**Calculated surface energy and mean nearest-neighbour distance for films that contain hafnium**

Let's start with the table. It holds the surface energy and mean nearest-neighbour distance of 7 films that contain hafnium, all computed with SevenNet-l3i5 in SevenNet.

```
crystal          crystal structure    film  surface energy (J/m²)  mean nearest-neighbour distance (Å)
HfNbC2(11-20)                P-6m2   8.0 Å                  2.570                               2.1818
ZrHf2CN2(10-10)              P-3m1  11.2 Å                  2.567                               2.1885
ZrHfC2(10-10)                 R-3m   3.8 Å                  2.433                               2.2053
ZrHfCN(11-20)                 P3m1   9.6 Å                  2.210                               2.2042
ZrHfN2(010)                   C2/m   6.4 Å                  1.954                               2.1515
HfNi2Si2(100)               I4/mmm   3.7 Å                  1.625                               2.3542
Zr2HfN3(010)                  Immm   4.5 Å                  1.273                               2.1734
```

If you scan the mean nearest-neighbour distance column, the top value belongs to HfNi2Si2(100) with 2.3542 Å and the bottom value to ZrHfN2(010) with 2.1515 Å. Knowing the surface energy of a crystal here doesn't let you guess its mean nearest-neighbour distance. There is no clear pattern between them.